**Computed formation energy, maximum zone-centre phonon frequency without LO shift and minimum optical phonon frequency across crystals that contain chlorine**

All values below come from PBEsol calculations in VASP 6.6.1 and give the formation energy, maximum zone-centre phonon frequency without LO shift and minimum optical phonon frequency of 19 crystals that contain chlorine.

```
crystal             structure  formation energy (eV/atom)  max. phonon at Γ, no LO shift (cm⁻¹)  min. optical phonon at Γ (cm⁻¹)
Sn2NCl                  P-4m2                      −0.112                                 437.0                           −47.20
Ag5BrCl4               I4/mmm                      −0.406                                 193.6                            12.39
K6NCl3                  Fm-3m                      −0.899                                 324.0                           −65.17
HfCl2                fluorite                      −0.900                                 264.5                           129.73
Na2HCl                   R-3m                      −0.987                                 656.1                           127.61
Li2Ag2BrCl3               R3m                      −1.093                                 347.8                            34.84
NaAgCl2                  R-3m                      −1.119                                 186.2                            86.27
KHgCl3       cubic perovskite                      −1.142                                 240.0                           −47.33
TiCl2                fluorite                      −1.247                                 255.8                           193.06
CsAgCl2                  Cmcm                      −1.248                                 222.4                            32.23
CsTlICl                  P4mm                      −1.347                                 125.0                            20.74
Li2AgCl3                 Immm                      −1.372                                 280.3                            44.77
Na2GaH4ClO4            P4/nmm                      −1.514                                3498.6                            70.27
NaSr2AsCl2              P-6m2                      −1.610                                 208.1                            43.26
Na5Br2Cl3                C2/m                      −1.766                                 187.7                            69.78
K4Br3Cl                 Im-3m                      −1.828                                 125.8                            34.06
CsHClF                   Ima2                      −1.858                                2365.4                            36.16
LaSc2S4Cl              P4/mmm                      −1.939                                 338.4                            41.72
Cs2LiYCl6               Fm-3m                      −2.200                                 281.2                            42.47
```

In this set, formation energies do not follow minimum optical phonon frequencies in any clear way. The formation energy is highest for Sn2NCl, at −0.112 eV/atom, and lowest for Cs2LiYCl6, at −2.200 eV/atom. Negative entries in the table mark imaginary frequencies. They show that this form of the structure is not stable.